For each of 12 point defects in crystals that contain sulfur, the table shows the gap between filled and empty levels and maximum atomic spin moment. These figures were computed with LDA, using CP2K 2026.2. The structures come from an earlier relaxation with r2SCAN+D3(BJ).

| crystal | crystal structure | defect | gap between filled and empty levels (eV) | max. spin moment of an atom (μB) |
|---|---|---|---|---|
| MoSeS | P-3m1 | Se vacancy, cell of 23 atoms | 0.000 | 0.00 |
| Mo4SeS7 | P3m1 | Mo vacancy (site 4 of 4), cell of 35 atoms | 0.000 | 0.00 |
| TiSnSeS3 | P3m1 | Ti-on-Sn antisite (next to 6 S), cell of 36 atoms | 0.000 | 0.00 |
| ZrSeS | P3m1 | S vacancy, cell of 26 atoms | 0.000 | 0.00 |
| Mo4Te3Se4S | P3m1 | S vacancy, cell of 47 atoms | 0.000 | 0.00 |
| Al4Se3S | Cm | Al-on-S antisite, cell of 32 atoms | 0.039 | 0.27 |
| SiS2 | P2_1/c | Bi-doped, cell of 36 atoms | 0.152 | 0.29 |
| Ga2SeS | P-6m2 | S-on-Ga antisite (next to 1 Ga and 3 Se), cell of 32 atoms | 0.156 | 0.50 |
| Sb2S3 | Pnma | Si-doped, cell of 40 atoms | 0.311 | 0.53 |
| TiSnSe2S2 | P3m1 | Se vacancy (next to 3 Ti), cell of 23 atoms | 0.000 | 0.67 |
| As2S3 | P2_1/c | Sb-doped, cell of 40 atoms | 0.185 | 0.68 |
| BiSI | Pnma | Se-doped, cell of 24 atoms | 0.124 | 0.73 |

The maximum atomic spin moment alone does not settle the gap between filled and empty levels. The Se vacancy in TiSnSe2S2 and Sb-doped As2S3 are close in maximum atomic spin moment (0.67 μB, 0.68 μB) yet differ clearly in gap between filled and empty levels (0.000 eV, 0.185 eV). As a rule here, the gap between filled and empty levels is larger in crystals whose maximum atomic spin moment is larger. Not every crystal fits. The Se vacancy in TiSnSe2S2 has the larger maximum atomic spin moment (0.67 μB, against 0.27 μB for the Al-on-S antisite in Al4Se3S) but the smaller gap between filled and empty levels (0.000 eV, against 0.039 eV). Likewise, Se-doped BiSI has a larger maximum atomic spin moment than Si-doped Sb2S3 (0.73 μB against 0.53 μB), while its gap between filled and empty levels is smaller (0.124 eV against 0.311 eV). Taken as a group, the 3 crystals that contain molybdenum have a mean maximum atomic spin moment of 0.00 μB. The remaining crystals have a mean of 0.41 μB.